For 10 films with (001) faces, the work function and surface energy were calculated with PBEsol, using the unnamed plane-wave code, and are listed below.

```
crystal	crystal structure	film	work function (eV)	surface energy (J/m²)
Pd(001)	fcc	9.7 Å	5.21	1.909
CoNiSi4(001)	C2/m	19.3 Å	5.08	2.032
NiSbS(001)	P2_13	11.7 Å	4.70	0.630
CaRu4Sn6(001)	I-42m	9.8 Å	4.61	1.537
PtSn4(001)	Ccce	9.6 Å	4.42	0.797
V4W3(001)	I4/mmm	10.6 Å	4.33	4.090
Sr2AlO4(001)	I4/mmm	12.4 Å	4.24	0.635
AuSn2(001)	Pbca	5.9 Å	4.16	0.478
ZrVP(001)	Pnma	15.6 Å	3.88	2.525
NbB(001)	Cmcm	9.5 Å	3.49	3.563
```

In this set, the surface energy does not follow the work function in any clear way. In the table, the work function of Pd(001) (5.21 eV) is the largest, and that of NbB(001) (3.49 eV) the smallest.